# Electron affinity and band gap across films with (001) faces that contain oxygen

For 11 films with (001) faces that contain oxygen, I ran r2SCAN+rVV10 calculations in the unnamed code and collected the electron affinity and band gap in the table below.

```
crystal      crystal structure    film  electron affinity (eV)  band gap (eV)
CdO(001)             rock salt   4.7 Å                   4.596          0.415
NbNiO4(001)               P2/c   9.9 Å                   7.000          0.574
TiO2(001)             I4_1/amd   7.2 Å                   4.567          1.919
ZnGeO3(001)               Pnma  10.0 Å                   5.312          2.019
TaInO4(001)               P2/c   7.8 Å                   3.690          3.215
MoPbO4(001)             I4_1/a   6.0 Å                   3.938          3.409
ZnMoO4(001)               P2/c   4.9 Å                   4.472          3.670
MgO(001)             rock salt  12.6 Å                   1.225          4.239
BaMoO4(001)             I4_1/a   9.5 Å                   2.791          4.395
ZrSiO4(001)             I4_1/a  10.5 Å                   3.172          4.558
BeO(001)              P4_2/mnm  12.1 Å                   1.170          6.129
```

BeO(001) has the largest band gap in the table at 6.129 eV, and CdO(001) the smallest band gap at 0.415 eV. The band gap and the electron affinity tend to move in opposite directions in this table. The trend breaks for ZnMoO4(001) and TaInO4(001). Although ZnMoO4(001) has the larger band gap of the two (3.670 eV and 3.215 eV), its electron affinity is larger, at 4.472 eV against 3.690 eV.